**Computed values of density, lattice parameter a and maximum zone-centre phonon frequency without LO shift, crystals of the CsCl type that contain manganese**

This table holds the calculated density, lattice parameter a and maximum zone-centre phonon frequency without LO shift of 10 crystals of the CsCl type that contain manganese. The calculations were done in MACE at the MACE-MPA-0 level. The mean atomic mass in the table is not a calculated result. It follows directly from the formula.

| crystal | mean atomic mass (u) | density (g/cm³) | a (Å) | max. phonon at Γ, no LO shift (cm⁻¹) |
|---|---|---|---|---|
| MnCd | 84 | 7.881 | 3.28 | 171.2 |
| MgMn | 40 | 3.896 | 3.23 | 236.2 |
| HfMn | 117 | 12.144 | 3.17 | 168.2 |
| MnPd | 81 | 8.816 | 3.12 | 183.9 |
| MnRh | 79 | 9.260 | 3.05 | 197.0 |
| MnW | 119 | 14.913 | 2.98 | 134.1 |
| MnNi | 57 | 7.471 | 2.93 | 222.4 |
| VMn | 53 | 7.397 | 2.88 | 233.1 |
| MnCo | 57 | 7.959 | 2.87 | 212.0 |
| MnSi | 42 | 6.481 | 2.77 | 217.0 |

The mean atomic mass and the maximum zone-centre phonon frequency without LO shift tend to move in opposite directions: where the mean atomic mass is higher, the maximum zone-centre phonon frequency without LO shift is usually lower. An exception: MnNi has a mean atomic mass of 57 u and MnSi one of 42 u, so the mean atomic mass of MnNi is higher. Even so, the maximum zone-centre phonon frequency without LO shift of MnNi (222.4 cm⁻¹) is higher than that of MnSi (217.0 cm⁻¹). The maximum zone-centre phonon frequency without LO shift is highest for MgMn (236.2 cm⁻¹) and lowest for MnW (134.1 cm⁻¹).